For 7 crystals of space group C2/c, the band gap and mean nearest-neighbour distance were calculated with vdW-DF-C09 in SIESTA 5.4.2. The results are given below.

```
crystal,band gap (eV),mean nearest-neighbour distance (Å)
Ge2SnO6,1.6,1.8070
ZnMoO4,2.5,1.8496
RuO4,2.1,1.7094
ScBiS2,0.0,2.6024
Ni4B3,0.0,1.9742
TiGe2O6,3.0,1.7838
ScSbS2,0.0,2.5729
```

ScBiS2 shows the largest mean nearest-neighbour distance in the table (2.6024 Å). The smallest mean nearest-neighbour distance belongs to RuO4 (1.7094 Å). The mean nearest-neighbour distance mostly decreases as the band gap increases, with some exceptions. The tendency does not hold for ZnMoO4 and Ge2SnO6. Although ZnMoO4 has a larger band gap (2.5 eV against 1.6 eV), its mean nearest-neighbour distance is larger (1.8496 Å against 1.8070 Å).